Elastic constant C11 and band gap for crystals that contain lead

The table lists the elastic constant C11 and band gap of 8 crystals that contain lead, calculated with r2SCAN in the unnamed code.

```
crystal            structure  C11 (GPa)  band gap (eV)
Ca3La3Pb2               R-3m       73.1            0.0
NbPb2                 P6_222      148.9            0.0
ThPb2                 P4/nmm      103.4            0.0
LiPd2Pb              Heusler       98.4            0.0
GePbC2                  P3m1      263.7            0.4
Ba3ZrPb2O9             P-3m1      241.1            1.5
BaTi2PbO6              Fm-3m      315.6            2.2
PbZrO3      cubic perovskite      323.8            2.9
```

Mean band gap: 2.2 eV for the 3 crystals that contain oxygen, 0.1 eV for the rest. Crystals with a higher elastic constant C11 mostly have a larger band gap as well. Counterexample: GePbC2 and Ba3ZrPb2O9. Elastic constant C11: 263.7 GPa and 241.1 GPa. Band gap: 0.4 eV and 1.5 eV. So GePbC2 has the higher elastic constant C11 and yet the smaller band gap.